Results for crystals of three elements: densities of states near the Fermi level

This table collects calculated densities of states near the Fermi level for 15 crystals of three elements. The calculations used PBE and were carried out in FLEUR. Before the present calculations, each structure was relaxed with PBEsol. The mean atomic mass is computed from the formula and is not an output of the calculations.

| crystal | structure | mean atomic mass (u) | DOS within 0.2 eV of the Fermi level (states/eV per atom) |
|---|---|---|---|
| SmCuSn | P6_3mc | 110.9 | 4.12 |
| Ru2WN3 | P-6m2 | 71.3 | 0.71 |
| TaMo2N3 | P-3m1 | 69.1 | 0.56 |
| Y2In3Cd3 | P-6m2 | 107.4 | 0.55 |
| NbVNi6 | C2/m | 62.0 | 0.53 |
| FePtB2 | Imma | 68.1 | 0.53 |
| Zr3PtSi4 | Pm | 72.6 | 0.50 |
| InCu4Ag | P-6m2 | 79.5 | 0.31 |
| Al3CuPt | I4mm | 67.9 | 0.30 |
| AgAu2Sn | Pmm2 | 155.1 | 0.28 |
| AlInO3 | cubic perovskite | 38.0 | 0.24 |
| CoMoSi4 | P4/mmm | 44.5 | 0.23 |
| Al2GaPt2 | P3m1 | 102.8 | 0.17 |
| ZrHf2C3 | P-3m1 | 80.7 | 0.14 |
| In2CO | P-6m2 | 64.4 | 0.12 |

Across the table, SmCuSn is at the top end of the density of states near the Fermi level range with 4.12 states/eV per atom, and In2CO is at the bottom end with 0.12 states/eV per atom. No consistent trend links the mean atomic mass to the density of states near the Fermi level across these crystals. Averaged over the 3 crystals that contain copper, the density of states near the Fermi level is 1.58 states/eV per atom. For the rest of the table the mean is 0.38 states/eV per atom.